### Crystals of four elements, with calculated minimum direct gap and volume per atom

For 18 crystals of four elements we calculated the minimum direct gap and volume per atom with r2SCAN, using VASP, and collected the results in the table below.

```
crystal	minimum direct gap (eV)	volume per atom (Å³)
AlIn2Sb2As (Imm2)	0.418	30.7
Mg2HgTe2S (P3m1)	1.068	30.5
BaCd2AsP (P4mm)	0.809	30.1
CdSnTeSe (Ima2)	0.517	29.3
In4SbAsP2 (P-42m)	0.172	28.6
Al3GaCd2S8 (C2)	3.124	22.7
La2HfS2N2 (P-6m2)	0.434	20.2
La2YCu3O6 (C2/m)	2.882	17.1
B3SbAsP (Cm)	1.234	14.3
Ba2ZrTiO6 (P4mm)	2.840	14.1
LaLu3Y2O9 (Cm)	4.364	13.8
ZrHfGe2O6 (P4/mmm)	1.749	13.7
KSn2BiO6 (Fm-3m)	1.673	13.3
Sr2HfTiO6 (Fm-3m)	2.985	12.9
ZrSiGe2O6 (Amm2)	3.462	12.7
Ca2TiSnO6 (P4mm)	2.986	12.5
NaCaBO3 (C2/c)	3.942	12.2
ZrHfSn2O8 (P422)	3.678	11.2
```

As a rule, the minimum direct gap is smaller where the volume per atom is larger. This is a tendency, not a strict law. Al3GaCd2S8 and KSn2BiO6 are an example where the tendency fails: the volume per atom of Al3GaCd2S8 is larger (22.7 Å³ against 13.3 Å³), and still its minimum direct gap, 3.124 eV, is larger than the 1.673 eV found for KSn2BiO6.